**Density of states near the Fermi level, change in volume per atom and distance to the site's neighbours for a set of point defects in crystals that contain arsenic**

Each row of the table below is one of 8 point defects in crystals that contain arsenic. The columns give the density of states near the Fermi level, change in volume per atom and distance to the site's neighbours, which we calculated with PBEsol in the unnamed code.

```
crystal	crystal structure	defect	DOS within 0.4 eV of the Fermi level (states/eV per atom)	change in volume (%)	mean distance to neighbours (Å)
Cu3AsS4	I-42m	I-doped, cell of 32 atoms	0.354	3.074	2.688
ZrZn4Sb2As2	P4/mmm	Hf-doped, cell of 36 atoms	0.293	-0.220	2.800
NiAs	Cmc2_1	Si-doped, cell of 36 atoms	0.491	-0.665	2.320
ScIrAs	P-62m	11.1% S	0.439	-0.069	2.599
Nb2AsP	Imm2	Si-doped, cell of 36 atoms	0.362	-0.199	2.582
CeAs	rock salt	12.5% Zr	3.632	-3.458	2.815
Ga5Sb4As	R3m	6.25% Te	0.093	0.920	2.735
GaIn2AsN2	Imm2	Si-doped, cell of 30 atoms	0.111	3.349	2.459
```

Next we compared the change in volume per atom with the density of states near the Fermi level. Crystals with a larger change in volume per atom mostly had a lower density of states near the Fermi level, though not in every case. Not all crystals followed this. Compared with Hf-doped ZrZn4Sb2As2, ScIrAs with 11.1% S had a larger change in volume per atom, -0.069 % against -0.220 %, and still a higher density of states near the Fermi level, 0.439 states/eV per atom against 0.293 states/eV per atom. The change in volume per atom was largest for Si-doped GaIn2AsN2 at 3.349 % and smallest for CeAs with 12.5% Zr at -3.458 %.